Point defects in crystals that contain tantalum: maximum atomic spin moment and maximum gap near the Fermi level

The table below gives maximum atomic spin moment and maximum gap near the Fermi level for 10 point defects in crystals that contain tantalum, all calculated with LDA using SIESTA 5.4.2. All structures come from an earlier relaxation with PBE.

| crystal | crystal structure | defect | max. spin moment of an atom (μB) | max. gap near the Fermi level (eV) |
|---|---|---|---|---|
| LiTa2AgO6 | R3 | Ag vacancy, cell of 39 atoms | 0.146 | 2.5 |
| TaNb2BiO10 | Amm2 | Hf-doped, cell of 28 atoms | 0.196 | 1.2 |
| ScTaSi2O8 | I-4m2 | Ta vacancy, cell of 47 atoms | 0.410 | 3.0 |
| Na2TaNbO6 | C2 | 16.7% Hg | 0.413 | 2.0 |
| Ba2TaAlO6 | P4/mmm | Ta vacancy, cell of 39 atoms | 0.552 | 2.6 |
| YTaO4 | P2/c | 6.25% N | 0.637 | 2.8 |
| Ta3NbO10 | Pm | 5% N | 0.650 | 1.2 |
| Li2TaNbO6 | R3 | Nb vacancy, cell of 39 atoms | 0.945 | 3.0 |
| K3Ta2NbO9 | P-3m1 | Ta vacancy, cell of 29 atoms | 0.955 | 1.3 |
| Y2TaNbO8 | C2 | Nb-on-Y antisite (site 2 of 2), cell of 24 atoms | 1.263 | 2.8 |

In this set, maximum atomic spin moment and maximum gap near the Fermi level do not seem to be related in any clear way. For the crystals that contain niobium, 6 in all, the maximum gap near the Fermi level averages 1.9 eV. For the remaining ones it averages 2.7 eV. For the Nb vacancy in Li2TaNbO6 the maximum atomic spin moment is 0.945 μB and for the Ta vacancy in K3Ta2NbO9 it is 0.955 μB, nearly the same, while the maximum gap near the Fermi level is 3.0 eV for the Nb vacancy in Li2TaNbO6 and 1.3 eV for the Ta vacancy in K3Ta2NbO9.